**Table of defect formation energy and maximum atomic spin moment for point defects in crystals that contain ruthenium**

Below are the defect formation energy and maximum atomic spin moment of 9 point defects in crystals that contain ruthenium. The calculations used r2SCAN as implemented in the unnamed code.

| crystal | crystal structure | defect | defect formation energy (eV) | max. spin moment of an atom (μB) |
|---|---|---|---|---|
| Ba2RuPbO6 | I4/m | O vacancy (6-fold site), cell of 29 atoms | 2.044 | 1.79 |
| Al6Co3NiRu2 | Pmmm | Al-on-Co antisite (site 1 of 2), cell of 24 atoms | 0.822 | 0.95 |
| LiRuBi2O6 | P2_1/c | O vacancy (4-fold site), cell of 39 atoms | 3.089 | 1.59 |
| SrRuTeO6 | P312 | Te interstitial, cell of 28 atoms | 4.098 | 1.24 |
| TaRuSb | half-Heusler | Ru-on-Sb antisite, cell of 24 atoms | 4.105 | 0.56 |
| TiNbRu2O8 | Cmmm | H interstitial, cell of 25 atoms | -0.344 | 0.81 |
| RuTe2 | Pa-3 | Ru vacancy, cell of 23 atoms | 1.352 | 0.00 |
| CaRuPb2O6 | R-3 | Pb vacancy, cell of 29 atoms | 3.746 | 1.18 |
| RuBi6O12 | R-3 | Bi vacancy, cell of 37 atoms | 4.745 | 0.40 |

The defect formation energy does not follow the maximum atomic spin moment in any clear way here. Of all entries, the O vacancy in Ba2RuPbO6 has the largest maximum atomic spin moment (1.79 μB) and the Ru vacancy in RuTe2 the smallest maximum atomic spin moment (0.00 μB). All defects here are neutral, and their energies are for atoms exchanged with the pure elements.